# Density of states near the Fermi level and work function of films with (100) faces

For 11 films with (100) faces, the table gives the density of states near the Fermi level and work function as calculated with r2SCAN+SOC in the unnamed plane-wave code. The crystal structures were relaxed beforehand with PBEsol, a different method from the one used for these values.

```json
[
  {"crystal": "CuAg2Sn(100)", "crystal structure": "P2_1/m", "film": "9.8 Å", "DOS within 0.2 eV of the Fermi level (states/eV per atom)": 0.26, "work function (eV)": 4.4},
  {"crystal": "Pt4SiGe(100)", "crystal structure": "C2/m", "film": "13.3 Å", "DOS within 0.2 eV of the Fermi level (states/eV per atom)": 0.26, "work function (eV)": 5.0},
  {"crystal": "Ge2SnPb2C(100)", "crystal structure": "I-4m2", "film": "6.2 Å", "DOS within 0.2 eV of the Fermi level (states/eV per atom)": 0.29, "work function (eV)": 4.3},
  {"crystal": "W3Si4Ge2(100)", "crystal structure": "C2/m", "film": "6.0 Å", "DOS within 0.2 eV of the Fermi level (states/eV per atom)": 0.36, "work function (eV)": 5.0},
  {"crystal": "Ga2Pd4BiSb(100)", "crystal structure": "–", "film": "7 Å, Bi at the surface", "DOS within 0.2 eV of the Fermi level (states/eV per atom)": 0.41, "work function (eV)": 4.3},
  {"crystal": "TlCu2Se2(100)", "crystal structure": "I4/mmm", "film": "5.7 Å", "DOS within 0.2 eV of the Fermi level (states/eV per atom)": 0.47, "work function (eV)": 5.3},
  {"crystal": "YRu2P2(100)", "crystal structure": "I4/mmm", "film": "8.0 Å", "DOS within 0.2 eV of the Fermi level (states/eV per atom)": 0.53, "work function (eV)": 4.2},
  {"crystal": "Ni4SiGe(100)", "crystal structure": "Pmn2_1", "film": "5.6 Å", "DOS within 0.2 eV of the Fermi level (states/eV per atom)": 0.61, "work function (eV)": 4.9},
  {"crystal": "SrRu2As2(100)", "crystal structure": "I4/mmm", "film": "8.3 Å", "DOS within 0.2 eV of the Fermi level (states/eV per atom)": 0.76, "work function (eV)": 4.0},
  {"crystal": "ZrTaCu(100)", "crystal structure": "I4mm", "film": "7.2 Å", "DOS within 0.2 eV of the Fermi level (states/eV per atom)": 0.98, "work function (eV)": 3.8},
  {"crystal": "TaMo2(100)", "crystal structure": "Fmmm", "film": "7.9 Å", "DOS within 0.2 eV of the Fermi level (states/eV per atom)": 1.06, "work function (eV)": 3.9}
]
```

- The work function ranges from 3.8 eV for ZrTaCu(100) to 5.3 eV for TlCu2Se2(100).
- On the whole, the density of states near the Fermi level is lower where the work function is larger.
- Against this tendency, TlCu2Se2(100) has a larger work function than CuAg2Sn(100) (5.3 eV against 4.4 eV) and still a higher density of states near the Fermi level (0.47 states/eV per atom against 0.26 states/eV per atom).
- A second exception involves Ni4SiGe(100) and Ge2SnPb2C(100). Ni4SiGe(100) has the larger work function (4.9 eV against 4.3 eV), yet its density of states near the Fermi level of 0.61 states/eV per atom is higher than the 0.29 states/eV per atom found for Ge2SnPb2C(100).
- Grouping the crystals helps here: the 3 that contain silicon have a mean work function of 5.0 eV, the rest a mean of 4.3 eV.